The following values of Grüneisen parameter, entropy at 298 K, volume per atom and longitudinal speed of sound were calculated for 10 crystals of space group Im-3m with PET-OMAD-S, using UPET 0.3.1.

```
crystal,Grüneisen parameter at 300 K,entropy at 298 K (J/(K·mol of atoms)),volume per atom (Å³),longitudinal speed of sound (km/s)
Y4CuIr3,1.8,40.41,19.493,3.95
Sc4Ag3Rh,2.1,39.13,18.383,4.68
LiSc3Pd4,2.0,36.56,16.471,4.43
Li3ScPd4,1.9,30.45,13.987,4.29
ScZr3Ru4,1.7,30.45,16.554,5.57
Al4RuOs3,1.9,27.01,13.344,5.54
Al4Ru3Os,1.8,25.86,13.220,6.08
Ru3OsSi4,2.4,25.52,12.399,6.39
TiRu4Si3,2.1,24.05,12.634,6.89
Al4Co3Ru,1.6,21.92,11.778,7.15
```

Crystals with a larger volume per atom tend to have a higher entropy at 298 K. The tendency does not hold for ScZr3Ru4 and LiSc3Pd4. Although ScZr3Ru4 has the larger volume per atom, 16.554 Å³ compared with 16.471 Å³, its entropy at 298 K of 30.45 J/(K·mol of atoms) is lower than the 36.56 J/(K·mol of atoms) of LiSc3Pd4.